### Computed bulk modulus and band gap, crystals that contain cadmium

The table lists the bulk modulus and band gap of 15 crystals that contain cadmium, calculated with RPBE in SIESTA 5.4.2.

| crystal | structure | bulk modulus (GPa) | band gap (eV) |
|---|---|---|---|
| CdHgTeSe | R3m | 36 | 0.0 |
| BeCdSeS | P3m1 | 56 | 1.1 |
| CdTe | wurtzite | 34 | 0.8 |
| CdPb2Se3 | P-3m1 | 44 | 0.8 |
| RbCdF3 | cubic perovskite | 47 | 3.4 |
| CdGeN2 | P3m1 | 97 | 0.0 |
| Cd2TeS | R3m | 36 | 0.2 |
| CsCdCl3 | cubic perovskite | 28 | 1.8 |
| Mg7Cd | P-6m2 | 36 | 0.0 |
| CdPb2Te3 | P-3m1 | 38 | 0.3 |
| Mg5Cd | P-62m | 38 | 0.0 |
| CdPb2S3 | P-3m1 | 54 | 1.0 |
| MgCd3Se2S2 | P3m1 | 47 | 1.2 |
| Rb2CdHgF6 | Fm-3m | 56 | 2.1 |
| ScCd | CsCl type | 64 | 0.0 |

In CdPb2S3 1.0 eV, CdPb2Se3 0.8 eV, CdPb2Te3 0.3 eV, each step down the group lowers the band gap. No consistent trend connects the bulk moduli to the band gaps in this set.